The table below lists the mean nearest-neighbour distance and surface energy of 11 films that contain arsenic, all calculated with PET-OMat-S in UPET 0.3.1.

```
crystal          crystal structure    film  mean nearest-neighbour distance (Å)  surface energy (J/m²)
Sr2As(100)                  I4/mmm   4.8 Å                               3.1321                  0.159
SnAs(110)                rock salt  16.2 Å                               2.8106                  0.393
BaCr2As2(101)               I4/mmm  11.8 Å                               2.6313                  0.876
In4SbAsP2(010)                  Cm   6.4 Å                               2.6191                  0.458
In5As2P3(100)                 Imm2   6.4 Å                               2.5850                  0.549
AlGa4As5(11-20)                R3m   8.1 Å                               2.4673                  0.578
SrNi2As2(101)               I4/mmm   7.6 Å                               2.4622                  0.598
In4AsP2N(11-20)                R3m   8.1 Å                               2.4152                  0.397
Al5As2P3(100)                 Imm2   7.9 Å                               2.3706                  0.797
Al4AsP3(010)                    Cm   9.8 Å                               2.3681                  0.836
RuAs2(100)                    Pnnm   5.5 Å                               2.3651                  1.798
```

The highest surface energy in the table belongs to RuAs2(100), at 1.798 J/m², and the lowest to Sr2As(100), at 0.159 J/m². There is a tendency, rather than a strict rule, for a larger mean nearest-neighbour distance to accompany a lower surface energy.

One case running against this is BaCr2As2(101), whose mean nearest-neighbour distance (2.6313 Å) exceeds that of In4AsP2N(11-20) (2.4152 Å) while its surface energy (0.876 J/m²) is higher than that of In4AsP2N(11-20) (0.397 J/m²). The mean nearest-neighbour distance hardly separates Al4AsP3(010) (2.3681 Å) from RuAs2(100) (2.3651 Å). The surface energy, by contrast, does: 0.836 J/m² against 1.798 J/m².